Band gap, work function, surface energy and density of states near the Fermi level of films with (11-20) faces

The table below lists band gap, work function, surface energy and density of states near the Fermi level for 14 films with (11-20) faces. All values are calculated, using PBEsol in the unnamed code.

```
crystal            crystal structure    film  band gap (eV)  work function (eV)  surface energy (J/m²)  DOS within 0.2 eV of the Fermi level (states/eV per atom)
TaSi3Ge2C2(11-20)               P3m1   8.4 Å          0.000                4.65                   0.76                                                       0.30
Si3C(11-20)                      R3m   5.1 Å          0.000                5.09                   1.18                                                       0.36
ZrHfCO(11-20)                    R3m   9.7 Å          0.000                3.18                   2.79                                                       0.37
WSiC2(11-20)                     R3m   9.3 Å          0.000                4.72                   2.19                                                       0.40
Co2NiSi6(11-20)                P-3m1   5.7 Å          0.000                4.91                   1.89                                                       0.53
ZrWC2(11-20)                   P-6m2   6.2 Å          0.000                3.79                   3.51                                                       0.57
TaNbN2(11-20)                  P-6m2   5.9 Å          0.000                3.98                   2.87                                                       0.63
VGe2(11-20)                   P6_222   6.3 Å          0.000                4.23                   1.55                                                       0.64
Hf3N2(11-20)                    R-3m   6.4 Å          0.000                3.25                   2.70                                                       0.70
TaNbN(11-20)                    P3m1   6.2 Å          0.000                3.68                   2.99                                                       0.73
MoP(11-20)                   WC type   6.4 Å          0.000                4.61                   2.67                                                       0.75
Ta2N(11-20)                    P-31m   5.3 Å          0.000                3.94                   3.44                                                       0.86
CoPd(11-20)                  WC type   4.0 Å          0.000                4.78                   2.19                                                       1.37
V6Mo(11-20)                      R-3  11.1 Å          0.000                4.20                   3.14                                                       1.47
```

There is a rough inverse trend. A larger work function mostly comes with a lower surface energy. ZrHfCO(11-20) and Ta2N(11-20) are a counterexample. With 3.94 eV against 3.18 eV, Ta2N(11-20) has the larger work function. But its surface energy is higher: 3.44 J/m², against 2.79 J/m² for ZrHfCO(11-20). The surface energy ranges from 0.76 J/m² for TaSi3Ge2C2(11-20) to 3.51 J/m² for ZrWC2(11-20).